## A table of product of resistivity and mean free path and lattice parameter c for crystals of space group P3m1 that contain silicon

Here we look at 6 crystals of space group P3m1 that contain silicon. For each of them the table gives the product of resistivity and mean free path and lattice parameter c, calculated with PBEsol in GPAW 26.7.0.

```
crystal	resistivity × mean free path (×10⁻¹⁶ Ω m²)	c (Å)
HfMoSi	13.62	5.56
NbMoSiC	12.04	6.77
TaWSiC	11.86	6.79
NbWSiC	11.88	6.80
WMoSiC	15.33	6.51
TaNbSi	12.75	5.43
```

The product of resistivity and mean free path of WMoSiC, 15.33 ×10⁻¹⁶ Ω m², is the largest in the table, while that of TaWSiC, 11.86 ×10⁻¹⁶ Ω m², is the smallest. The product of resistivity and mean free path and the lattice parameter c tend to move in opposite directions: where the product of resistivity and mean free path is larger, the lattice parameter c is mostly smaller. The tendency is not without exceptions. Compare WMoSiC with TaNbSi: the product of resistivity and mean free path of WMoSiC, 15.33 ×10⁻¹⁶ Ω m², is larger than the 12.75 ×10⁻¹⁶ Ω m² of TaNbSi, and yet the lattice parameter c of WMoSiC, 6.51 Å, is larger than that of TaNbSi, 5.43 Å.